The table below lists the volume per atom, density and formation energy of 7 crystals of space group Amm2 that contain nickel, all calculated with PBEsol in VASP.

```
crystal      volume per atom (Å³)  density (g/cm³)  formation energy (eV/atom)
Zr3Ti3Al2Ni                  17.8             5.50                       −0.28
Zn3Ni10Si3                   10.9             8.24                       −0.43
Ni2PtRu3Si3                  12.4            10.38                       −0.55
Mn3Ni3Sn2                    13.1             9.18                       −0.03
Fe2NiCu4Pt                   11.9            10.83                        0.05
Hf2Ni8AsP3                   12.1             9.79                       −0.79
La2AlGa3Ni2                  19.4             6.76                       −0.60
```

Of all the crystals in the table, Fe2NiCu4Pt has the highest formation energy, 0.05 eV/atom, and Hf2Ni8AsP3 the lowest, −0.79 eV/atom. If one sorts the table by formation energy, the density shows no clear pattern along the list.